# Results for crystals that contain zirconium: volume per atom and density

I computed the volume per atom and density for 13 crystals that contain zirconium with vdW-DF-C09, using SIESTA, and collect the results in the following table. The mean atomic mass is not a result of my calculations. It follows directly from the formula.

| crystal | structure | volume per atom (Å³) | density (g/cm³) | mean atomic mass (u) |
|---|---|---|---|---|
| ZrNb7N8 | Pmmm | 10.78 | 8.222 | 53.4 |
| ZrHfN2 | Pmmn | 11.72 | 10.548 | 74.4 |
| ZrGeO4 | I-4m2 | 12.76 | 4.943 | 38.0 |
| Sr2ZrTiO6 | Pmm2 | 13.09 | 5.206 | 41.0 |
| SrZrO3 | Pnma | 13.80 | 5.459 | 45.4 |
| ZrHfPb2O6 | P4mm | 14.30 | 9.060 | 78.0 |
| ZrCo2Sn | Heusler | 15.05 | 9.044 | 82.0 |
| Zr3Ti3Hg2 | R32 | 18.82 | 9.025 | 102.3 |
| Zr5Si3 | P6_3/mcm | 19.00 | 5.902 | 67.5 |
| ZrHf2Se2S4 | C2/m | 22.59 | 5.999 | 81.6 |
| ZrTiSe4 | P2/m | 22.89 | 5.500 | 75.8 |
| ZrHfSe4 | P-4m2 | 23.52 | 6.890 | 97.6 |
| ZrHfSe4 | P2/m | 24.46 | 6.626 | 97.6 |

I find the largest volume per atom for ZrHfSe4 (P2/m) (24.46 Å³) and the smallest for ZrNb7N8 (10.78 Å³). In most cases, the crystal with the higher mean atomic mass also has the larger volume per atom. One counterexample is ZrHfN2 compared with SrZrO3. Its mean atomic mass is higher (74.4 u versus 45.4 u), while its volume per atom is smaller (11.72 Å³ versus 13.80 Å³). Likewise, ZrHfPb2O6 has a higher mean atomic mass than Zr5Si3 (78.0 u against 67.5 u), but I find its volume per atom to be smaller: 14.30 Å³ against 19.00 Å³. I average the volume per atom separately: 23.37 Å³ for the 4 crystals that contain selenium, and 14.37 Å³ for the rest. The mean atomic mass is nearly the same for ZrHfN2 and ZrTiSe4 (74.4 u and 75.8 u), yet their volumes per atom differ clearly: 11.72 Å³ and 22.89 Å³.